**The elastic constant C13 and Young's modulus of crystals of space group P4/mmm**

Using UPET and PET-OMat-S+D3(BJ), we obtained the elastic constant C13 and Young's modulus of 20 crystals of space group P4/mmm, listed in the table that follows.

```
crystal     C13 (GPa)  Young's modulus (GPa)
Sc2AlGaN4      118.72                  373.2
YSc5N6          90.59                  359.5
Sc5InN6        108.64                  343.4
Al2GaInN4      131.23                  338.0
YAlN2           93.00                  337.8
Sc2AlInN4      106.90                  329.8
YScN2           80.19                  327.8
ScInN2         118.06                  293.0
LiMg6InO8       96.99                  254.3
BaSrZr2O6       77.24                  231.2
BaZr2PbO6       85.65                  216.6
BaCaZr2O6       75.50                  205.3
K2NiCl4          8.74                   26.1
CsNaPb2Cl6       4.81                   26.0
CsRbCa2I6        6.20                   23.3
CsNaPb2Br6       5.50                   22.3
K2CuCl4          8.88                   22.2
CsRbSn2I6        4.96                   20.0
Rb2ICl           5.88                   19.7
RbKIBr           3.00                   16.5
```

The elastic constant C13 and the Young's modulus largely go together in this set: a higher elastic constant C13 usually comes with a higher Young's modulus. One exception is given by ScInN2 and YSc5N6: the elastic constant C13 is higher for ScInN2 (118.06 GPa) than for YSc5N6 (90.59 GPa), while the Young's modulus is lower for ScInN2 (293.0 GPa) than for YSc5N6 (359.5 GPa). The 8 crystals that contain nitrogen have a mean Young's modulus of 337.8 GPa, compared with 90.3 GPa for the rest. Sc2AlGaN4 has the highest Young's modulus in the table, at 373.2 GPa, and RbKIBr has the lowest Young's modulus, at 16.5 GPa. These results say nothing about whether every crystal here can be made. Some are known only from calculations.